Calculated values (PET-MAD-S 1.6, UPET) of the change in volume per atom and distance to the site's neighbours are tabulated for 11 point defects in crystals that contain tantalum.

| crystal | crystal structure | defect | change in volume (%) | mean distance to neighbours (Å) |
|---|---|---|---|---|
| Ta3SiC4 | P-43m | 16.7% Ga | -1.0 | 2.0702 |
| TaV2N3 | P-6m2 | 16.7% O | 0.6 | 2.1333 |
| TaC | zinc blende | B-doped, cell of 32 atoms | 0.6 | 2.1467 |
| Ta8N5 | P4/mmm | 6.25% Sb | 1.6 | 2.2595 |
| Ta2NbN3 | P3 | 25% Sb | 6.4 | 2.3517 |
| TaNbC2 | R-3m | Si-doped, cell of 28 atoms | 3.5 | 2.4495 |
| BaTaS3 | P6_3/mmc | 25% Nb | 0.1 | 2.4983 |
| TaNbN | P31m | 11.1% Sb | 1.6 | 2.5273 |
| LaTaO4 | Cmc2_1 | 12.5% Se | 11.2 | 2.6898 |
| TaNbAl6 | P4/mmm | 4.17% Zn | -0.1 | 2.8060 |
| Ta3Al5 | P4/mmm | 10% Si | -1.2 | 2.8422 |

- Ta3Al5 with 10% Si has the largest distance to the site's neighbours (2.8422 Å) and Ta3SiC4 with 16.7% Ga the smallest distance to the site's neighbours (2.0702 Å).
- No clear relation between the distance to the site's neighbours and the change in volume per atom is seen in this table.
- A mean distance to the site's neighbours of 2.2221 Å is found for the 3 crystals that contain carbon, against 2.5135 Å for the rest.